For 10 point defects in crystals that contain aluminium, I give the change in volume per atom and density of states near the Fermi level below. These are calculated values, obtained with r2SCAN+rVV10 as implemented in VASP.

```
crystal,crystal structure,defect,change in volume (%),DOS within 0.4 eV of the Fermi level (states/eV per atom)
Al13Os4,C2/m,7.69% Cd,2.2,0.248
LiAlGe,half-Heusler,"Sb-doped, cell of 48 atoms",1.2,0.092
Al5CuW2,P4/mmm,"In-doped, cell of 32 atoms",1.5,0.122
SrAl4,I4/mmm,12.5% Ge,-1.1,0.315
Al2Ir,P4/mmm,"Sn-doped, cell of 24 atoms",0.3,0.294
Ti2Al2RhRu3,P4/mmm,"Pd-doped, cell of 32 atoms",0.4,0.393
AlAgSb2Te5,P3m1,"Sn-doped, cell of 36 atoms",1.5,0.227
LaAl2Ge2,P-3m1,"Ba-doped, cell of 30 atoms",1.5,0.315
Al2InPN2,P3m1,25% C,1.2,0.183
Ti6AlGaC2,P4/mmm,16.7% Mg,1.4,0.642
```

Of all entries, Ti6AlGaC2 with 16.7% Mg shows the highest density of states near the Fermi level, 0.642 states/eV per atom. At the other end is Sb-doped LiAlGe, with 0.092 states/eV per atom. There is no evident trend connecting the density of states near the Fermi level with the change in volume per atom in these data.